Films that contain copper and their calculated work function and density of states near the Fermi level

The table below lists the work function and density of states near the Fermi level of 13 films that contain copper, all calculated with LDA in GPAW. Before these calculations, all structures were relaxed with PBEsol.

\begin{tabular}{lrrrr}
\hline
crystal & crystal structure & film & work function (eV) & DOS within 0.2 eV of the Fermi level (states/eV per atom) \\
\hline
Al2Cu3Sn(100) & – & 11 Å, Sn at the surface & 4.36 & 0.290 \\
Al4CuPt(101) & P4/mmm & 6.7 Å & 4.38 & 0.335 \\
AlCu(110) & P4/mmm & 11.8 Å & 4.70 & 0.352 \\
Ga2Cu(001) & P4/mmm & 11.5 Å & 4.99 & 0.386 \\
Al3Cu(010) & C2/m & 5.6 Å & 4.49 & 0.396 \\
Cu2AuSn3(110) & C2/m & 8.2 Å & 4.51 & 0.462 \\
BaCu2As2(101) & – & 8 Å, As at the surface & 4.59 & 0.477 \\
BaCu2BiAs(101) & – & 8 Å, Bi at the surface & 4.70 & 0.520 \\
MgCuSe2(100) & Pmn2\_1 & 6.0 Å & 5.66 & 0.708 \\
TiCu2(001) & – & 9 Å, Cu at the surface & 4.78 & 0.720 \\
CoCu(100) & C2/m & 16.2 Å & 5.23 & 0.943 \\
CuIr(11-20) & WC type & 6.6 Å & 5.06 & 1.256 \\
NiCu(10-10) & R-3m & 5.7 Å & 5.15 & 1.296 \\
\hline
\end{tabular}

The density of states near the Fermi level ranges from 0.290 states/eV per atom for Al2Cu3Sn(100) up to 1.296 states/eV per atom for NiCu(10-10). The density of states near the Fermi level and the work function tend to rise together: where the density of states near the Fermi level is higher, the work function is mostly larger too. BaCu2As2(101) and Ga2Cu(001) go against this: BaCu2As2(101) has the higher density of states near the Fermi level of the two (0.477 states/eV per atom against 0.386 states/eV per atom), yet its work function is smaller (4.59 eV against 4.99 eV). CuIr(11-20) and MgCuSe2(100) likewise depart from the tendency, since CuIr(11-20) has the higher density of states near the Fermi level (1.256 states/eV per atom versus 0.708 states/eV per atom) while its work function of 5.06 eV is smaller than the 5.66 eV found for MgCuSe2(100).